**Films that contain tellurium: density of states near the Fermi level and work function**

Calculated values (PBEsol, CP2K) of the density of states near the Fermi level and work function are listed for 6 films that contain tellurium. Before these calculations, the structures had been relaxed with r2SCAN.

```
crystal,crystal structure,film,DOS within 0.2 eV of the Fermi level (states/eV per atom),work function (eV)
BaMo3Te3(0001),P6_3/m,6.8 Å,0.88,3.3
Y5AuTe4(001),I4/m,9.1 Å,0.67,3.3
Zr5Te4(110),I4/m,15.2 Å,0.59,3.8
Ta4InTe4Se4(001),F-43m,11.0 Å,0.38,4.7
PdTe(10-10),NiAs type,14.4 Å,0.49,4.8
AuPd2Te6(10-10),P-31m,12.3 Å,0.53,4.8
```

Density of states near the Fermi level and work function mostly run opposite: a higher density of states near the Fermi level usually means a smaller work function. Counterexample: AuPd2Te6(10-10) and Ta4InTe4Se4(001). Density of states near the Fermi level: 0.53 states/eV per atom and 0.38 states/eV per atom. Work function: 4.8 eV and 4.7 eV. So AuPd2Te6(10-10) has the higher density of states near the Fermi level and yet the larger work function. The density of states near the Fermi level is highest for BaMo3Te3(0001) (0.88 states/eV per atom) and lowest for Ta4InTe4Se4(001) (0.38 states/eV per atom).